Crystals that contain gold: calculated volume per atom and density

Using SIESTA with LDA, I obtained volume per atom and density for 8 crystals that contain gold. These are listed in the table.

| crystal | volume per atom (Å³) | density (g/cm³) |
|---|---|---|
| Rb3AuGe4 (Pmmn) | 30.558 | 5.05 |
| AgAu2PSe4 (I-42m) | 24.190 | 7.28 |
| Na2Au2TeSe (P4mm) | 21.986 | 8.14 |
| In4CoAg6Au (Cm) | 17.202 | 10.96 |
| CuAuPd4Sn2 (Amm2) | 15.543 | 12.33 |
| RbAu5 (P6/mmm) | 21.008 | 14.10 |
| ZnAu2 (cubic Laves) | 17.747 | 14.33 |
| AuPd (Fd-3m) | 15.472 | 16.28 |

In most cases a larger volume per atom goes along with a lower density. This does not hold for RbAu5 and In4CoAg6Au. Although RbAu5 has the larger volume per atom (21.008 Å³ against 17.202 Å³), its density of 14.10 g/cm³ is higher than that of In4CoAg6Au, 10.96 g/cm³.

I find RbAu5 denser than In4CoAg6Au despite its larger volume per atom. The mean atomic mass explains it: 178 u against 114 u. Density is mean atomic mass over volume per atom, so the heavier atoms of RbAu5 more than make up for the extra space. The largest volume per atom in the table belongs to Rb3AuGe4 (30.558 Å³), the smallest to AuPd (15.472 Å³).